Here we look at 15 crystals that contain gallium. Their minimum direct gaps, as listed below, are results of calculations with HSEsol, performed in VASP 6.6.1. The crystal structures used here had previously been relaxed with r2SCAN. We should point out that the mean atomic mass is simply obtained from the formula and was not calculated.

<table>
<tr><th>crystal</th><th>structure</th><th>mean atomic mass (u)</th><th>minimum direct gap (eV)</th></tr>
<tr><td>AlGa2In3P6</td><td>Cm</td><td>58.06</td><td>1.78</td></tr>
<tr><td>ZrGaAu</td><td>half-Heusler</td><td>119.31</td><td>1.00</td></tr>
<tr><td>ScGaO3</td><td>Pnma</td><td>32.54</td><td>6.08</td></tr>
<tr><td>Al2GaInN4</td><td>Pm</td><td>36.82</td><td>2.87</td></tr>
<tr><td>Al2Ga3InAs6</td><td>P3m1</td><td>68.96</td><td>1.07</td></tr>
<tr><td>GaIn5SbAs5</td><td>P3m1</td><td>95.02</td><td>0.20</td></tr>
<tr><td>AlGa3SbP3</td><td>Pmm2</td><td>56.35</td><td>1.42</td></tr>
<tr><td>Ga2BiSe4</td><td>P4/nnc</td><td>94.90</td><td>2.79</td></tr>
<tr><td>ScAl2Ga2InN6</td><td>Cm</td><td>36.44</td><td>3.31</td></tr>
<tr><td>GaIn2As3</td><td>P3m1</td><td>87.35</td><td>0.25</td></tr>
<tr><td>ScGa2InN4</td><td>P4mm</td><td>44.41</td><td>2.10</td></tr>
<tr><td>HfGaAu</td><td>half-Heusler</td><td>148.39</td><td>1.28</td></tr>
<tr><td>AlGaIn2O6</td><td>Cm</td><td>42.23</td><td>3.50</td></tr>
<tr><td>GaIn3Te2Se2</td><td>F222</td><td>103.42</td><td>0.40</td></tr>
<tr><td>Ga5InN6</td><td>P2/m</td><td>45.62</td><td>1.80</td></tr>
</table>

Among these crystals, the minimum direct gap is largest for ScGaO3 and smallest for GaIn5SbAs5, with values of 6.08 eV and 0.20 eV respectively. When we compare minimum direct gap and mean atomic mass, we find that they tend to move in opposite directions: a larger minimum direct gap mostly goes with a lower mean atomic mass. The tendency does not hold for every pair. Compare Ga2BiSe4 and AlGa3SbP3: Ga2BiSe4 has the larger minimum direct gap (2.79 eV against 1.42 eV), while its mean atomic mass is higher (94.90 u against 56.35 u). A further exception concerns HfGaAu and GaIn2As3: HfGaAu has the larger minimum direct gap (1.28 eV against 0.25 eV), yet its mean atomic mass is higher than that of GaIn2As3 (148.39 u against 87.35 u). Averaged over the 3 crystals that contain scandium, the minimum direct gap comes to 3.83 eV, compared with 1.53 eV for the others.